Volume per atom and lattice parameter c across a set of crystals of space group Imm2

The table lists the volume per atom and lattice parameter c of 6 crystals of space group Imm2, all calculated with CHGNet 0.3.0+D3(BJ) in the chgnet package.

<table>
<tr><th>crystal</th><th>volume per atom (Å³)</th><th>c (Å)</th></tr>
<tr><td>Mg3Zn5O8</td><td>12.539</td><td>7.7831</td></tr>
<tr><td>W3MoSe8</td><td>19.964</td><td>5.6886</td></tr>
<tr><td>Al2GaAsP2</td><td>20.864</td><td>5.4471</td></tr>
<tr><td>Al4GaAs5</td><td>22.523</td><td>5.5950</td></tr>
<tr><td>MnCd2S3</td><td>23.523</td><td>5.6700</td></tr>
<tr><td>ZnCd4Te5</td><td>33.228</td><td>6.4030</td></tr>
</table>

Knowing the volume per atom here tells you little about the lattice parameter c. The largest lattice parameter c belongs to Mg3Zn5O8, at 7.7831 Å, and the smallest lattice parameter c to Al2GaAsP2, at 5.4471 Å.